### Calculated maximum zone-centre phonon frequency without LO shift and density of crystals that contain lead

We calculated the maximum zone-centre phonon frequency without LO shift and density of 10 crystals that contain lead with r2SCAN+rVV10 in the unnamed plane-wave code. The table collects the results.

| crystal | max. phonon at Γ, no LO shift (cm⁻¹) | density (g/cm³) |
|---|---|---|
| Ba2TiPbO6 (Fm-3m) | 746.2 | 7.4 |
| BePbS2 (I4/mcm) | 491.2 | 6.1 |
| PbSO4 (Pmn2_1) | 1125.8 | 5.8 |
| ZnPb3O4 (P4/mmm) | 580.0 | 9.2 |
| PbSeO3 (P2_1/m) | 793.7 | 7.1 |
| ScPb2SbO6 (P4/mmm) | 801.8 | 8.5 |
| CdPbI4 (P3m1) | 139.3 | 5.9 |
| ZrTiPb2O6 (Pmm2) | 729.3 | 7.9 |
| Zr2Pb3O7 (I4/mmm) | 711.7 | 8.4 |
| BaPbO2 (R-3m) | 511.9 | 6.6 |

Among these crystals, PbSO4 has the highest maximum zone-centre phonon frequency without LO shift, at 1125.8 cm⁻¹, and CdPbI4 the lowest maximum zone-centre phonon frequency without LO shift, at 139.3 cm⁻¹. No clear relation between maximum zone-centre phonon frequency without LO shift and density appears in these data.